### Crystals of space group C2: bulk modulus, density and maximum zone-centre phonon frequency without LO shift

The following values of bulk modulus, density and maximum zone-centre phonon frequency without LO shift were calculated for 15 crystals of space group C2 with SevenNet-l3i5, using SevenNet 0.13.0.

```
crystal	bulk modulus (GPa)	density (g/cm³)	max. phonon at Γ, no LO shift (cm⁻¹)
Mg2Se3C2O3	26	2.9	1653.0
SiC3O8	75	2.9	1231.9
B3AsO6	52	3.0	1407.8
AlFeN2O8	58	3.0	1034.5
ScAlSi2O7	166	3.4	1060.8
AlInN2O8	39	3.4	1031.6
MgGa2Se2S2	35	3.7	333.4
V2MnCuO7	50	3.8	866.2
V2MnNiO7	107	3.9	841.3
CaZn2O3	102	4.3	494.4
TiVSi3Ge	151	5.1	426.3
AlGa3Ag4Se8	50	5.2	332.4
Si2GeSn3N8	150	5.5	886.4
HfTiSi3Ge	125	6.8	385.3
Hf2Ta3WC6	284	13.8	658.9
```

Across the table, the maximum zone-centre phonon frequency without LO shift generally falls as the density rises. The tendency does not hold for Si2GeSn3N8 and MgGa2Se2S2. Although Si2GeSn3N8 has the higher density, 5.5 g/cm³ compared with 3.7 g/cm³, its maximum zone-centre phonon frequency without LO shift of 886.4 cm⁻¹ is higher than the 333.4 cm⁻¹ of MgGa2Se2S2. The mean density is 3.4 g/cm³ among the 9 crystals that contain oxygen and 6.7 g/cm³ among the others.